Elastic constant C44, transverse speed of sound and shear modulus for a set of crystals that contain oxygen

For 11 crystals that contain oxygen we tabulate the elastic constant C44, transverse speed of sound and shear modulus. These are computed results, obtained with PET-OMat-S using UPET 0.3.1.

| crystal | C44 (GPa) | transverse speed of sound (km/s) | shear modulus (GPa) |
|---|---|---|---|
| TiNi2O4 (spinel) | 84.4 | 3.82 | 74.6 |
| Ba2TaAlO6 (P4/mmm) | 119.9 | 3.72 | 100.5 |
| InBO3 (R-3c) | 61.6 | 3.64 | 69.9 |
| Ca4As2O (I4/mmm) | 39.1 | 3.50 | 41.1 |
| K3Bi2SbO9 (P4/mmm) | 54.6 | 3.49 | 72.2 |
| AlFe2BiO6 (R3) | 63.0 | 3.21 | 66.3 |
| HfNiO3 (R-3) | 76.9 | 3.02 | 75.3 |
| ZnO (P4_2/mnm) | 33.7 | 2.59 | 35.0 |
| HfPdO3 (R-3) | 49.0 | 2.33 | 46.6 |
| SrPt2O6 (P-31m) | 35.1 | 2.17 | 34.1 |
| MnNi2O4 (spinel) | 21.1 | 1.68 | 14.9 |

As a general trend, a crystal with a higher shear modulus tends to have a higher elastic constant C44 too. The trend does not hold for K3Bi2SbO9 and AlFe2BiO6. Although the shear modulus of K3Bi2SbO9 is higher (72.2 GPa against 66.3 GPa), its elastic constant C44 of 54.6 GPa is lower than the 63.0 GPa of AlFe2BiO6. Of the crystals listed, Ba2TaAlO6 has the highest elastic constant C44 (119.9 GPa) and MnNi2O4 the lowest (21.1 GPa).